### Table of formation energy and volume per atom for crystals of space group Cmme

None of the numbers below were measured. The formation energy and volume per atom of these 18 crystals of space group Cmme were calculated with r2SCAN in VASP.

```
crystal    formation energy (eV/atom)  volume per atom (Å³)
ZrHfTi2N4                      -1.949                  10.8
MgCuO2                         -1.862                   9.3
YSc2AlN4                       -1.763                  11.7
Y2ScInN4                       -1.504                  13.4
SrSeS                          -1.488                  29.0
Hf4CN2                         -1.472                  13.5
HfCoPtSi2                      -0.763                  14.5
HfCoNiSi2                      -0.736                  13.2
HfCoRuSi2                      -0.713                  14.2
HfCoPdSi2                      -0.677                  14.3
TiWSi4                         -0.337                  13.7
CdSnSe                         -0.204                  26.3
NbAl                           -0.144                  16.9
Zn3AsP                         -0.053                  19.0
TaWMo4                         -0.048                  16.1
TaW                            -0.040                  16.9
Cd3AsP                          0.036                  24.9
AlW                             0.085                  15.6
```

No crystal in the table exceeds the volume per atom of SrSeS, at 29.0 Å³, and none falls below that of MgCuO2, at 9.3 Å³. Look down the table and a trend appears: crystals whose formation energy is higher usually have a volume per atom that is larger. Not every crystal fits. AlW has a formation energy of 0.085 eV/atom and SrSeS one of -1.488 eV/atom, so the formation energy of AlW is higher. Yet the volume per atom of AlW is smaller: 15.6 Å³ against 29.0 Å³. The same thing happens with TaW and CdSnSe. With -0.040 eV/atom, TaW has the higher formation energy of the two (CdSnSe has -0.204 eV/atom), and still its volume per atom is smaller, at 16.9 Å³ against 26.3 Å³ for CdSnSe. Take SrSeS and Hf4CN2. Their formation energies are almost equal, at -1.488 eV/atom and -1.472 eV/atom, while their volumes per atom, at 29.0 Å³ and 13.5 Å³, are clearly different.